## Calculated effective hole mass and mean nearest-neighbour distance for crystals that contain cadmium

This table gives the effective hole mass and mean nearest-neighbour distance of 17 crystals that contain cadmium. The values are results of calculations with r2SCAN in GPAW.

| crystal | hole mass (mₑ) | mean nearest-neighbour distance (Å) |
|---|---|---|
| CdF2 (fluorite) | 2.75 | 2.332 |
| CdPbSe2 (P6_3mc) | 1.26 | 2.718 |
| CdPbTeS (R3m) | 0.46 | 2.911 |
| MgCdHgS3 (P3m1) | 0.44 | 2.503 |
| Al2CdTe4 (I-4) | 0.39 | 2.664 |
| Mg2ZnCdTe4 (Cm) | 0.33 | 2.726 |
| Cd4TeSeS2 (Cm) | 0.32 | 2.599 |
| ZnCdSeS (Pm) | 0.32 | 2.426 |
| ZnCdO2 (P3m1) | 0.30 | 2.014 |
| ZnCdTe2 (P3m1) | 0.26 | 2.694 |
| Cd2TeSe (Cm) | 0.25 | 2.705 |
| CdTe (wurtzite) | 0.25 | 2.833 |
| Cs2CdPbBr6 (P4/mmm) | 0.23 | 3.036 |
| ZnCd3Te3S (Amm2) | 0.20 | 2.643 |
| ZnCd2HgSe4 (P3m1) | 0.19 | 2.581 |
| CdSiAs2 (I-42d) | 0.16 | 2.438 |
| CaCd2As2 (P-3m1) | 0.14 | 2.779 |

Among these crystals, the mean nearest-neighbour distance of Cs2CdPbBr6 is largest, namely 3.036 Å. That of ZnCdO2 is smallest, namely 2.014 Å. Knowing the mean nearest-neighbour distance of a crystal in this table does not tell us much about its effective hole mass.